Computed surface energy and mean nearest-neighbour distance of films with (101) faces

Here are 8 films with (101) faces with their surface energy and mean nearest-neighbour distance. None of these numbers were measured. They come from MACE-MPA-0+D3(BJ) calculations run in MACE 0.3.16.

```
crystal        crystal structure    film  surface energy (J/m²)  mean nearest-neighbour distance (Å)
GeO2(101)                 rutile   9.7 Å                    1.8                                 1.85
ZrSiSe(101)               P4/nmm  13.2 Å                    1.7                                 2.65
HfSnO4(101)             I4_1/amd   9.7 Å                    1.1                                 1.97
Mg4SiGe(101)              P4/mmm  10.9 Å                    0.9                                 2.68
Ba3Lu2O6(101)             I4/mmm   8.4 Å                    0.9                                 2.25
Ba3In2O6(101)             I4/mmm  12.4 Å                    0.9                                 2.27
TiO2(101)               I4_1/amd  10.5 Å                    0.7                                 1.88
Bi2SeO2(101)              I4/mmm  11.2 Å                    0.7                                 2.38
```

There is no obvious pattern between the surface energy and the mean nearest-neighbour distance in these data.